**Minimum direct gaps for crystals that contain magnesium**

We calculated the minimum direct gaps of 9 crystals that contain magnesium. The method was HSE06@PBE, and the program was GPAW. The results are in the table. A prior relaxation with PBE supplied the crystal structures. The mean atomic mass came from the formula alone, not from the calculations.

| crystal | structure | minimum direct gap (eV) | mean atomic mass (u) |
|---|---|---|---|
| Mg4Te3Se | P3m1 | 2.7 | 69.87 |
| Mg4NbInO8 | I-4 | 4.3 | 30.92 |
| MgSiAs2 | I-42d | 1.8 | 50.56 |
| NaMgSb | P4/nmm | 1.7 | 56.35 |
| Mg3ZnO4 | I4/mmm | 5.0 | 25.29 |
| CaMgF4 | Pmn2_1 | 8.6 | 23.40 |
| MgSe | zinc blende | 3.4 | 51.64 |
| MgTaNbO6 | P4_2nm | 4.4 | 43.79 |
| SrLi8MgB4O12 | P2/m | 6.4 | 15.49 |

A higher mean atomic mass generally went with a smaller minimum direct gap. This was a tendency, not a strict rule. Mg4Te3Se went against this. Its mean atomic mass was higher than that of MgSiAs2 (69.87 u against 50.56 u). Yet its minimum direct gap was larger: 2.7 eV against 1.8 eV. Of all the crystals, CaMgF4 reached the largest minimum direct gap: 8.6 eV. NaMgSb had the smallest minimum direct gap: 1.7 eV.